The calculations covered 7 crystals of space group P-62m that contain arsenic. They were done in Quantum ESPRESSO with PBE. The table records the density and lattice parameter a for each.

| crystal | density (g/cm³) | a (Å) |
|---|---|---|
| MnPdAs | 8.1 | 6.680 |
| FePtAs | 12.0 | 7.380 |
| TiFeAs | 7.1 | 6.385 |
| FePdAs | 8.6 | 6.553 |
| MnFeAs | 7.9 | 6.377 |
| TaAs | 10.5 | 6.512 |
| NiPdAs | 9.3 | 7.027 |

A larger lattice parameter a generally went with a higher density. This was a tendency, not a strict rule. An exception appeared with MnPdAs. Its lattice parameter a of 6.680 Å exceeded the 6.512 Å of TaAs. Its density of 8.1 g/cm³ was nonetheless lower than that of TaAs, which was 10.5 g/cm³. The lattice parameter a was largest for FePtAs (7.380 Å) and smallest for MnFeAs (6.377 Å). PBE tends to overestimate volumes a little. The densities are then a little too low.